For 7 crystals of space group P-42_1m that contain oxygen, the density and band gap given below were calculated at the r2SCAN level using VASP.

```
crystal     density (g/cm³)  band gap (eV)
HfTaO4                9.661           0.00
HfSiO4                7.495           3.71
Sr2MgPb2O7            5.774           1.79
TiSnO4                5.642           2.23
Sr2MgSn2O7            4.564           2.89
Sr2MgGe2O7            4.256           4.32
Sr2MgSi2O7            3.676           5.24
```

The density ranges from 3.676 g/cm³ for Sr2MgSi2O7 to 9.661 g/cm³ for HfTaO4. The table shows density and band gap moving in opposite directions: where the density is higher, the band gap is mostly smaller. The tendency does not hold for HfSiO4 compared with TiSnO4. Although the density of HfSiO4 is higher, 7.495 g/cm³ as opposed to 5.642 g/cm³, its band gap of 3.71 eV is larger than the 2.23 eV of TiSnO4. In the series Sr2MgSi2O7 3.676 g/cm³, Sr2MgGe2O7 4.256 g/cm³, Sr2MgSn2O7 4.564 g/cm³, Sr2MgPb2O7 5.774 g/cm³, where one element moves down its group, the density rises at each step. Separating the table into the 4 crystals that contain strontium and the rest gives mean values of density of 4.567 g/cm³ and 7.599 g/cm³, respectively.